Calculated elastic constant C33, density, elastic constant C44 and elastic constant C12 for crystals of three elements

The table below covers 8 crystals of three elements and gives the elastic constant C33, density, elastic constant C44 and elastic constant C12 of each. PET-OMat-S calculations in UPET supply every value.

<table>
<tr><th>crystal</th><th>structure</th><th>C33 (GPa)</th><th>density (g/cm³)</th><th>C44 (GPa)</th><th>C12 (GPa)</th></tr>
<tr><td>SrLi2Ga</td><td>R-3m</td><td>29.86</td><td>2.884</td><td>10</td><td>23.8</td></tr>
<tr><td>GaIn2P3</td><td>I-4m2</td><td>95.92</td><td>4.433</td><td>47</td><td>24.4</td></tr>
<tr><td>ZrCo3P2</td><td>P6/mmm</td><td>366.62</td><td>7.312</td><td>58</td><td>121.9</td></tr>
<tr><td>MnAl2Ag</td><td>P4/mmm</td><td>138.75</td><td>6.072</td><td>51</td><td>58.2</td></tr>
<tr><td>Fe3Au3O8</td><td>R32</td><td>164.52</td><td>8.110</td><td>49</td><td>112.1</td></tr>
<tr><td>Na3AuCl4</td><td>I4/mmm</td><td>34.09</td><td>3.728</td><td>10</td><td>21.4</td></tr>
<tr><td>AgPN2</td><td>I-42d</td><td>243.41</td><td>6.144</td><td>107</td><td>96.0</td></tr>
<tr><td>Sc6InN7</td><td>R-3m</td><td>385.40</td><td>4.875</td><td>115</td><td>100.7</td></tr>
</table>

The table's highest density belongs to Fe3Au3O8 (8.110 g/cm³), its lowest to SrLi2Ga (2.884 g/cm³). A higher density generally goes with a higher elastic constant C12 in this table. The tendency does not hold for MnAl2Ag and Sc6InN7. Although MnAl2Ag has a higher density (6.072 g/cm³, against 4.875 g/cm³ for Sc6InN7), its elastic constant C12 of 58.2 GPa is lower than the 100.7 GPa of Sc6InN7.